# Values of change in volume per atom and maximum gap near the Fermi level in oxygen-doped crystals

Calculations with r2SCAN, run in VASP, provide the change in volume per atom and maximum gap near the Fermi level of the 15 oxygen-doped crystals below.

| crystal | crystal structure | defect | change in volume (%) | max. gap near the Fermi level (eV) |
|---|---|---|---|---|
| RbBr | rock salt | O-doped, cell of 32 atoms | −2.3 | 3.6 |
| AlF3 | R-3c | O-doped, cell of 32 atoms | 0.2 | 5.5 |
| KCl | CsCl type | O-doped, cell of 32 atoms | −1.7 | 4.4 |
| Ge5SnN8 | R-3m | O-doped, cell of 28 atoms | 1.5 | 1.2 |
| CsH | CsCl type | O-doped, cell of 32 atoms | −1.3 | 3.2 |
| CuCSN | P6_3mc | O-doped, cell of 32 atoms | −0.3 | 1.5 |
| ScZrAgS4 | Imma | O-doped, cell of 28 atoms | −2.3 | 0.9 |
| Sr6GaN5 | P6_3/mcm | O-doped, cell of 24 atoms | 0.0 | 0.7 |
| AlAgS2 | I-42d | O-doped, cell of 32 atoms | −1.4 | 2.3 |
| YAl2N3 | P2_1/m | O-doped, cell of 24 atoms | −1.2 | 2.0 |
| H4NF | P6_3mc | O-doped, cell of 36 atoms | 1.4 | 6.3 |
| AlN | zinc blende | O-doped, cell of 54 atoms | −0.1 | 3.9 |
| Cs3BrCl2 | P-3m1 | O-doped, cell of 24 atoms | −2.6 | 2.1 |
| Cu3N | ReO3 type | O-doped, cell of 32 atoms | 0.4 | 0.3 |
| K2BrCl | R-3m | O-doped, cell of 28 atoms | −2.2 | 2.6 |

At 6.3 eV, the maximum gap near the Fermi level of O-doped H4NF is the largest in the table. The smallest maximum gap near the Fermi level belongs to O-doped Cu3N, with 0.3 eV. Knowing the maximum gap near the Fermi level of a crystal here says little about its change in volume per atom.